Scope: 9 crystals of space group P4/mmm. Quantities: minimum direct gaps. Method: HSE06, run in VASP. Structures: relaxed in advance with PBE, not with the method used for these values. Mean atomic mass is derived from the formula, not from the calculations.

```
crystal     mean atomic mass (u)  minimum direct gap (eV)
NaLaBiI                    124.4                     0.22
NaLaSbI                    102.6                     0.34
NaLaAsI                     90.9                     0.61
NaLaPI                      79.9                     0.71
HfTiPb2O6                   73.7                     2.84
BaSrHf2O6                   67.8                     5.45
La2ScAlO6                   44.6                     4.35
SrCa2Zr3O9                  39.0                     5.29
ZrTiGe2O6                   38.0                     2.72
```

- The extremes of minimum direct gap are 5.45 eV for BaSrHf2O6 and 0.22 eV for NaLaBiI.
- Crystals with a higher mean atomic mass mostly have a smaller minimum direct gap.
- One exception is BaSrHf2O6 against ZrTiGe2O6: BaSrHf2O6 has the higher mean atomic mass (67.8 u against 38.0 u), yet its minimum direct gap is larger (5.45 eV against 2.72 eV).
- For the 5 crystals that contain oxygen, the mean minimum direct gap is 4.13 eV, compared with 0.47 eV for the others.
- For NaLaPI 0.71 eV, NaLaAsI 0.61 eV, NaLaSbI 0.34 eV, NaLaBiI 0.22 eV, where one element moves down its group, each step lowers the minimum direct gap.